Below are calculated maximum atomic spin moment, degree of spin polarisation near the Fermi level and density of states near the Fermi level for 8 crystals of space group P-6m2. Method: LAK, program: VASP. All structures come from an earlier relaxation with PBE+D3(BJ).

| crystal | max. spin moment of an atom (μB) | degree of spin polarisation (%) | DOS within 0.2 eV of the Fermi level (states/eV per atom) |
|---|---|---|---|
| VBiSe4 | 1.284 | 21.67 | 0.419 |
| TaReSe2S2 | 0.879 | 41.29 | 0.491 |
| TaMnS4 | 3.123 | 31.14 | 0.328 |
| TaVS4 | 1.041 | 8.26 | 0.372 |
| TaFeS4 | 2.508 | 16.07 | 0.535 |
| MoSbF | 1.851 | 58.43 | 0.798 |
| VWSe4 | 1.105 | 43.43 | 0.090 |
| VBi2SbI2 | 2.509 | 24.77 | 0.487 |

Sorting by density of states near the Fermi level tells little about degree of spin polarisation near the Fermi level. The two look unrelated in this set. Of all the crystals here, TaVS4 has the lowest degree of spin polarisation near the Fermi level, 8.26 %, and MoSbF the highest, 58.43 %.